The table lists the density of states near the Fermi level and substitution energy of 14 point defects in crystals that contain tin. The values were calculated with r2SCAN+rVV10 in the unnamed plane-wave code.

| crystal | crystal structure | defect | DOS within 0.4 eV of the Fermi level (states/eV per atom) | substitution energy (eV) |
|---|---|---|---|---|
| La5Sn3O | I4/mcm | Cl-doped, cell of 36 atoms | 0.819 | 3.426 |
| LaNi2SiSn | I4mm | Ga-doped, cell of 25 atoms | 0.675 | 0.383 |
| CaLiSn | P-6m2 | Ni-doped, cell of 36 atoms | 0.476 | 1.327 |
| Sn3Te4 | R-3m | As-doped, cell of 28 atoms | 0.455 | 0.751 |
| SiSnTe | P4/nmm | Se-doped, cell of 24 atoms | 0.363 | -0.416 |
| PtSn2 | fluorite | Au-doped, cell of 24 atoms | 0.345 | 1.351 |
| Au2PdSn3 | R-3c | Ag-doped, cell of 24 atoms | 0.334 | 1.161 |
| Ir5Sn7 | I4mm | Sb-doped, cell of 36 atoms | 0.327 | 0.103 |
| CuSn | NiAs type | Ni-doped, cell of 32 atoms | 0.280 | -0.555 |
| InAg6Sn | Pmm2 | Hg-doped, cell of 32 atoms | 0.279 | -0.064 |
| TaSnSe4 | P-3m1 | Bi-doped, cell of 24 atoms | 0.210 | 1.469 |
| GeSn6C5 | P3m1 | As-doped, cell of 36 atoms | 0.209 | 0.110 |
| Ge2SnSb2Te6 | R3m | Ga-doped, cell of 33 atoms | 0.177 | -0.405 |
| SnO | P4/nmm | Mo-doped, cell of 32 atoms | 0.079 | 2.046 |

Among these crystals, the substitution energy is highest for Cl-doped La5Sn3O and lowest for Ni-doped CuSn. The values are 3.426 eV and -0.555 eV. These crystals show no clear trend in the substitution energy with the density of states near the Fermi level. The table holds 3 crystals that contain tellurium. The mean substitution energy is -0.023 eV for these and 0.978 eV for the rest.

The energies refer to neutral defects, with atoms exchanged with the pure elements.